For 12 crystals that contain oxygen we calculated the maximum zone-centre phonon frequency without LO shift and mean nearest-neighbour distance with PET-MAD-S 1.6, using UPET 0.3.1. The results are collected in the table below.

| crystal | max. phonon at Γ, no LO shift (cm⁻¹) | mean nearest-neighbour distance (Å) |
|---|---|---|
| BaZrSeO2 (P4/mmm) | 341 | 2.424 |
| La2O3 (Ia-3) | 504 | 2.406 |
| SrHfO3 (cubic perovskite) | 588 | 2.228 |
| SrSnO3 (cubic perovskite) | 699 | 2.199 |
| KNbO3 (cubic perovskite) | 445 | 2.167 |
| SrRu2O6 (P-31m) | 649 | 1.998 |
| BaHfAl2O6 (P4/mmm) | 882 | 1.993 |
| GaCuW2O8 (P2) | 824 | 1.878 |
| ReMoO6 (P4/mmm) | 810 | 1.869 |
| Cu2GeO3 (Imm2) | 720 | 1.824 |
| WO3 (P4/ncc) | 1026 | 1.814 |
| ZnSiO3 (R-3) | 791 | 1.810 |

Of the crystals listed, WO3 has the highest maximum zone-centre phonon frequency without LO shift (1026 cm⁻¹) and BaZrSeO2 has the lowest maximum zone-centre phonon frequency without LO shift (341 cm⁻¹). Sorting by mean nearest-neighbour distance and by maximum zone-centre phonon frequency without LO shift gives broadly opposite orders, since crystals with a larger mean nearest-neighbour distance tend to have a lower maximum zone-centre phonon frequency without LO shift.

BaHfAl2O6 and Cu2GeO3 go against this tendency. The mean nearest-neighbour distance of BaHfAl2O6 (1.993 Å) is larger than that of Cu2GeO3 (1.824 Å), yet its maximum zone-centre phonon frequency without LO shift (882 cm⁻¹) is higher than the maximum zone-centre phonon frequency without LO shift of Cu2GeO3 (720 cm⁻¹). A second exception is SrHfO3, which has a larger mean nearest-neighbour distance than KNbO3 (2.228 Å against 2.167 Å), yet its maximum zone-centre phonon frequency without LO shift is higher than that of KNbO3 (588 cm⁻¹ against 445 cm⁻¹).